For 8 films with (11-20) faces we compute the electron affinity, band gap and surface energy with optB88-vdW, using CP2K, and collect the results in the table below.

```
crystal         crystal structure    film  electron affinity (eV)  band gap (eV)  surface energy (J/m²)
AlGaAsN(11-20)               P3m1   7.1 Å                   4.761          0.481                    0.3
Si2GeC(11-20)              P6_3mc   6.9 Å                   3.988          0.498                    0.4
InAlSb2(11-20)               P3m1   6.7 Å                   4.427          0.602                    0.5
ZnSiN2(11-20)                P3m1   7.6 Å                   4.397          1.030                    1.2
CdTe(11-20)              wurtzite  11.5 Å                   4.112          1.390                    0.3
Hf2CN4(11-20)               P-3m1   5.3 Å                   3.535          1.587                    1.6
RbLaS2(11-20)                R-3m   8.5 Å                   2.037          2.370                    0.8
Li2ClF(11-20)                P3m1  14.2 Å                   2.166          5.346                    0.1
```

The surface energy spans a range from 0.1 J/m² for Li2ClF(11-20) to 1.6 J/m² for Hf2CN4(11-20). The surface energy does not follow the electron affinity in any evident way here. A near match in electron affinity between InAlSb2(11-20) (4.427 eV) and ZnSiN2(11-20) (4.397 eV) does not carry over to the surface energy, which is 0.5 J/m² for the one and 1.2 J/m² for the other.